Fermi velocity, density and volume per atom of crystals that contain silver

Calculations with AM05 in SIESTA give the Fermi velocity, density and volume per atom of the 15 crystals that contain silver shown in the table. The mean atomic mass column is derived from the formula of each crystal, not calculated.

```
crystal             mean atomic mass (u)  mean Fermi velocity (×10⁵ m/s)  density (g/cm³)  volume per atom (Å³)
Al3Ag (I4/mmm)                        47                          13.329              4.8                 16.33
TiAg (WC type)                        78                           2.662              7.8                 16.50
InAgSb2 (C2/m)                       117                          10.268              7.8                 24.68
MgAg3 (Cu3Au type)                    87                          12.409              8.4                 17.27
ZrAg (P4/nmm)                        100                           5.074              8.5                 19.35
CdAg (CsCl type)                     110                          14.801             10.1                 18.12
AgMo (P4/mmm)                        102                           5.939             10.7                 15.75
AgPd (P3m1)                          107                           4.416             11.5                 15.54
AlAgPtRu (F-43m)                     108                           3.341             12.2                 14.62
InAg2Au (P4/mmm)                     132                          12.233             12.3                 17.74
Ag3Pt (Cu3Au type)                   130                           8.442             13.3                 16.21
TaAg (Cmmm)                          144                           5.848             14.1                 17.06
AgW (Cmmm)                           146                           5.575             15.0                 16.15
AgRe (Cmmm)                          147                           5.698             15.7                 15.58
AgPt (WC type)                       151                           8.692             16.1                 15.67
```

Crystals with a higher mean atomic mass tend to have a higher density as well. Compare InAgSb2 and AgMo: the mean atomic mass is 117 u for InAgSb2 and 102 u for AgMo, so InAgSb2 has the higher mean atomic mass. Its density, however, is lower: 7.8 g/cm³ against 10.7 g/cm³.

Why is InAgSb2 less dense than AgMo despite its heavier atoms? Its atoms take up more room (24.68 Å³ against 15.75 Å³), and density is mean atomic mass over volume per atom. The density ranges from 4.8 g/cm³ for Al3Ag to 16.1 g/cm³ for AgPt.